You'll find 6 crystals of space group R-3m listed below together with their mean nearest-neighbour distance, basal-plane Drude plasma energy and product of resistivity and mean free path, each calculated with PBE using VASP.

<table>
<tr><th>crystal</th><th>mean nearest-neighbour distance (Å)</th><th>basal-plane Drude plasma energy (eV)</th><th>resistivity × mean free path (×10⁻¹⁶ Ω m²)</th></tr>
<tr><td>TiCo</td><td>2.49</td><td>3.21</td><td>11.5</td></tr>
<tr><td>ZrTiC2</td><td>2.24</td><td>3.30</td><td>26.6</td></tr>
<tr><td>CoPtTe2</td><td>2.53</td><td>3.83</td><td>15.5</td></tr>
<tr><td>Zr2CN</td><td>2.32</td><td>6.44</td><td>10.6</td></tr>
<tr><td>Al3Ni</td><td>2.55</td><td>6.55</td><td>11.6</td></tr>
<tr><td>CdAg</td><td>2.93</td><td>8.95</td><td>9.2</td></tr>
</table>

The table suggests that the mean nearest-neighbour distance tends to be larger in crystals whose basal-plane Drude plasma energy is higher, at least as a rule. There are exceptions, such as ZrTiC2 compared with TiCo. The basal-plane Drude plasma energy is higher for ZrTiC2, at 3.30 eV rather than 3.21 eV, and yet the mean nearest-neighbour distance is smaller, at 2.24 Å rather than 2.49 Å. The mean nearest-neighbour distance ranges from 2.24 Å for ZrTiC2 up to 2.93 Å for CdAg.